Using CP2K at the LDA level, I obtained the degree of spin polarisation near the Fermi level, mean nearest-neighbour distance, Fermi velocity and maximum atomic spin moment for 11 crystals of three elements, as tabulated below.

| crystal | structure | degree of spin polarisation (%) | mean nearest-neighbour distance (Å) | mean Fermi velocity (×10⁵ m/s) | max. spin moment of an atom (μB) |
|---|---|---|---|---|---|
| Cr2SeS | P4mm | 37.5 | 2.296 | 2.33 | 0.294 |
| Cr2TeSe | P4mm | 52.6 | 2.439 | 2.23 | 0.368 |
| VFe2Si | Heusler | 77.7 | 2.388 | 1.70 | 0.440 |
| Mn2SeS | P4mm | 4.0 | 2.236 | 2.82 | 1.474 |
| Mn2TeSe | P4mm | 52.2 | 2.394 | 2.73 | 1.714 |
| MnFeTe2 | P-4m2 | 40.1 | 2.546 | 4.09 | 2.474 |
| MnNi2Ge | Heusler | 25.5 | 2.445 | 4.14 | 3.498 |
| CrCuTe2 | P-4m2 | 99.7 | 2.546 | 4.01 | 3.529 |
| MnCoS | half-Heusler | 99.9 | 2.292 | 2.51 | 3.540 |
| MnCoSe | half-Heusler | 99.1 | 2.375 | 2.94 | 3.648 |
| MnNi2Sn | Heusler | 27.3 | 2.553 | 4.54 | 3.677 |

I observe a tendency for the Fermi velocity to increase along with the maximum atomic spin moment, with some exceptions. Compare MnCoS and MnFeTe2. The maximum atomic spin moment of MnCoS is larger (3.540 μB against 2.474 μB), but its Fermi velocity is lower (2.51 ×10⁵ m/s against 4.09 ×10⁵ m/s), contrary to the tendency. MnCoSe is a further exception: its maximum atomic spin moment is larger than that of MnNi2Ge (3.648 μB against 3.498 μB), yet its Fermi velocity is lower than that of MnNi2Ge (2.94 ×10⁵ m/s against 4.14 ×10⁵ m/s). Of all entries, MnNi2Sn has the highest Fermi velocity (4.54 ×10⁵ m/s) and VFe2Si the lowest (1.70 ×10⁵ m/s). The 5 crystals that contain selenium have a mean Fermi velocity of 2.61 ×10⁵ m/s, against 3.50 ×10⁵ m/s for the rest. Although the maximum atomic spin moment of CrCuTe2 (3.529 μB) is close to that of MnCoS (3.540 μB), their Fermi velocities differ markedly, at 4.01 ×10⁵ m/s and 2.51 ×10⁵ m/s.